Calculated degree of spin polarisation near the Fermi level, density and net spin moment per atom for crystals of space group Pmmm

Listed below are degree of spin polarisation near the Fermi level, density and net spin moment per atom of 11 crystals of space group Pmmm. All values were calculated with LDA using VASP.

```
crystal	degree of spin polarisation (%)	density (g/cm³)	net moment per atom (μB)
CoNi4Pt2Ru	27.19	13.92	0.3
FeNi4PdPt2	32.58	13.63	0.7
Ni3Pt	59.64	13.52	0.5
Ni3Au	72.30	13.15	0.4
MnFeNi4Pt2	9.20	13.06	1.1
TiFeNi4Pt2	31.69	12.68	0.6
Fe2CoNi2Pd3	54.62	10.53	1.2
Ni3Pd	74.65	10.47	0.5
MnFe2Ni2Pd3	1.35	10.42	1.2
FeNi3	52.77	9.42	1.0
Mn2FeCo	16.23	9.00	1.5
```

Where the density is higher, the net spin moment per atom is mostly smaller. The tendency fails for MnFeNi4Pt2 and Ni3Pd: density 13.06 g/cm³ against 10.47 g/cm³, net spin moment per atom 1.1 μB against 0.5 μB. The crystal with the higher density, MnFeNi4Pt2, has the larger net spin moment per atom. Net spin moment per atom values of 1.2 μB for Fe2CoNi2Pd3 and 1.0 μB for FeNi3 give another exception: the net spin moment per atom of Fe2CoNi2Pd3 is larger, although its density is higher (10.53 g/cm³ against 9.42 g/cm³). The density is highest for CoNi4Pt2Ru and lowest for Mn2FeCo.